## Table: volume per atom and density for crystals that contain strontium

I calculated the volume per atom and density of 9 crystals that contain strontium with PBE in VASP 6.6.1. The results are in the table. The mean atomic mass is not an output of the calculations but is fixed by the formula.

```
crystal          structure  volume per atom (Å³)  mean atomic mass (u)  density (g/cm³)
SrMgCl4             P4/mmm                 25.29                  42.3             2.78
Sr5P2               I4/mmm                 34.74                  71.4             3.42
Sr2Si4Bi            P4/mmm                 27.68                  70.9             4.26
SrTi2O4               P2/m                 13.35                  35.3             4.39
SrZrO3    cubic perovskite                 14.54                  45.4             5.18
SrHg             CsCl type                 32.50                 144.1             7.36
Sr2Re               P6/mmm                 25.59                 120.5             7.82
SrOs                P4/mmm                 21.80                 138.9            10.58
SrRe               WC type                 21.27                 136.9            10.69
```

In most cases, the crystal with the higher mean atomic mass also has the higher density. Sr5P2 and SrTi2O4 go against this. The mean atomic mass of Sr5P2 is higher (71.4 u against 35.3 u), but its density is lower (3.42 g/cm³ against 4.39 g/cm³). Although its atoms are heavier, Sr5P2 is less dense than SrTi2O4, because its volume per atom is larger: 34.74 Å³ against 13.35 Å³. Density is mean atomic mass over volume per atom, so the extra room outweighs the extra mass.